Calculated formation energy, shear modulus, volume per atom and longitudinal speed of sound are given here for 17 crystals of three elements. The method is HSE06, and the program is VASP 6.6.1.

| crystal | formation energy (eV/atom) | shear modulus (GPa) | volume per atom (Å³) | longitudinal speed of sound (km/s) |
|---|---|---|---|---|
| NaBeBi (P6_3/mmc) | -0.08 | 22.62 | 24.7 | 3.4 |
| CdGeP2 (I-42d) | -0.15 | 40.12 | 22.5 | 5.3 |
| NbRuBi (half-Heusler) | -0.28 | 60.02 | 20.2 | 4.8 |
| B2AsP (P-4m2) | -0.29 | 156.09 | 12.5 | 9.3 |
| CsZnAs (P-6m2) | -0.52 | 21.69 | 31.0 | 3.6 |
| Cd2TeS (I-42d) | -0.64 | 16.46 | 30.0 | 3.6 |
| TaIrSn (half-Heusler) | -0.73 | 89.71 | 19.6 | 4.8 |
| Cd2SeS (I-42d) | -0.75 | 17.46 | 27.2 | 3.9 |
| Mg4Te3S (Cm) | -1.12 | 14.47 | 30.5 | 4.1 |
| HfIrSb (half-Heusler) | -1.19 | 85.03 | 20.5 | 4.7 |
| Mg2TeS (Cm) | -1.24 | 15.87 | 27.6 | 4.6 |
| Mg4TeS3 (Cm) | -1.38 | 18.08 | 25.1 | 5.3 |
| YBiO3 (P-3m1) | -2.37 | 36.04 | 14.3 | 4.9 |
| YBiO3 (P3m1) | -2.38 | 42.42 | 14.5 | 4.7 |
| CuScO2 (R-3m) | -2.58 | 48.94 | 12.9 | 6.8 |
| MgAl2O4 (spinel) | -3.15 | 107.11 | 9.4 | 9.8 |
| LaAlO3 (R-3c) | -3.50 | 101.35 | 10.8 | 7.2 |

Crystals with a higher longitudinal speed of sound mostly have a smaller volume per atom. The rule has exceptions. Compare Mg4TeS3 with YBiO3 (P3m1). The longitudinal speed of sound of Mg4TeS3 is higher: 5.3 km/s against 4.7 km/s. The volume per atom of Mg4TeS3 is larger: 25.1 Å³ against 14.5 Å³. In the table, 5 crystals contain oxygen. Their mean longitudinal speed of sound is 6.7 km/s, against 4.8 km/s for the rest. The longitudinal speed of sound is highest for MgAl2O4 (9.8 km/s). It is lowest for NaBeBi (3.4 km/s).